Films that contain chlorine: surface energy and ionisation energy

For 17 films that contain chlorine, the surface energy and ionisation energy below were calculated with r2SCAN in the unnamed code.

| crystal | crystal structure | film | surface energy (J/m²) | ionisation energy (eV) |
|---|---|---|---|---|
| LiAgCl2(10-10) | R-3m | 8.6 Å | 0.343 | 6.179 |
| SrBiClO2(100) | Cmcm | 11.4 Å | 0.969 | 6.146 |
| NaLiCl2(11-20) | R-3m | 11.3 Å | 0.347 | 6.778 |
| KCl(110) | rock salt | 6.8 Å | 0.310 | 5.925 |
| GaCl2(001) | Pnna | 14.2 Å | 0.052 | 7.402 |
| AgCl(001) | rock salt | 22.2 Å | 0.230 | 5.695 |
| Na4MgTe2Cl2(100) | I4/mmm | 8.8 Å | 0.194 | 4.551 |
| Li5NCl2(11-20) | R-3m | 3.6 Å | 0.400 | 3.102 |
| LiCuBrCl(11-20) | P3m1 | 7.8 Å | 0.127 | 5.397 |
| Cs4TlCl5(110) | I4 | 22.7 Å | 0.172 | 5.157 |
| NaLi2Sc3N3Cl3(010) | Cm | 10.0 Å | 1.158 | 4.744 |
| SmClO(100) | P4/nmm | 3.9 Å | 0.310 | 6.524 |
| Cd2PCl(11-20) | R3m | 4.3 Å | 0.222 | 5.847 |
| BaSrBiCl(110) | P4/mmm | 13.2 Å | 0.251 | 3.346 |
| ThCl4(110) | I4_1/amd | 17.9 Å | 0.294 | 8.537 |
| CuCl(110) | zinc blende | 7.5 Å | 0.085 | 5.413 |
| Li2HCl(10-10) | R-3m | 5.8 Å | 0.189 | 5.877 |

No clear link between ionisation energy and surface energy appears in these data. Compare LiAgCl2(10-10) (ionisation energy 6.179 eV, surface energy 0.343 J/m²) with SrBiClO2(100) (ionisation energy 6.146 eV, surface energy 0.969 J/m²): close in ionisation energy, clearly apart in surface energy.